**Calculated elastic constant C12 and elastic constant C33 of crystals that contain antimony**

The table below lists the calculated elastic constant C12 and elastic constant C33 of 17 crystals that contain antimony, obtained with PBEsol in the unnamed code.

| crystal | structure | C12 (GPa) | C33 (GPa) |
|---|---|---|---|
| Tl3SbSe3 | R3m | 13 | 29.59 |
| KSnSb | P6_3mc | 15 | 31.12 |
| Ca2Sb | I4/mmm | 17 | 97.78 |
| RbGaSbH | P3m1 | 21 | 29.88 |
| In2SbAs | P-4m2 | 25 | 67.36 |
| In3SbP2 | I-4m2 | 29 | 79.27 |
| AlIn3Sb3As | R3m | 31 | 89.44 |
| AlGa4Sb5 | R3m | 32 | 104.66 |
| AlGa2In2Sb5 | R3m | 32 | 91.22 |
| Al3GaInSb5 | R3m | 32 | 99.00 |
| ZnAlSbTe | R3m | 34 | 98.25 |
| Zn2SiGeSb4 | I-4 | 40 | 82.00 |
| Ga4SbAs2P | P3m1 | 45 | 145.75 |
| KSbO2 | R-3m | 56 | 118.45 |
| LaCrSbO | P4/nmm | 58 | 86.62 |
| Ba2AlSbO6 | P4/mmm | 96 | 222.27 |
| Ni2SbAs | P-6m2 | 116 | 212.36 |

Elastic constant C33 and elastic constant C12 tend to move together here, a higher elastic constant C33 mostly coming with a higher elastic constant C12. AlGa4Sb5 runs against this trend. Its elastic constant C33 is higher than that of LaCrSbO (104.66 GPa against 86.62 GPa), yet its elastic constant C12 is lower (32 GPa against 58 GPa). Turning to Ca2Sb and Zn2SiGeSb4, we meet another exception. The elastic constant C33 is higher for Ca2Sb (97.78 GPa) than for Zn2SiGeSb4 (82.00 GPa), yet the elastic constant C12 of Ca2Sb is lower, at 17 GPa compared with 40 GPa for Zn2SiGeSb4. At the top of the range stands Ba2AlSbO6, with an elastic constant C33 of 222.27 GPa. At the bottom stands Tl3SbSe3, with 29.59 GPa.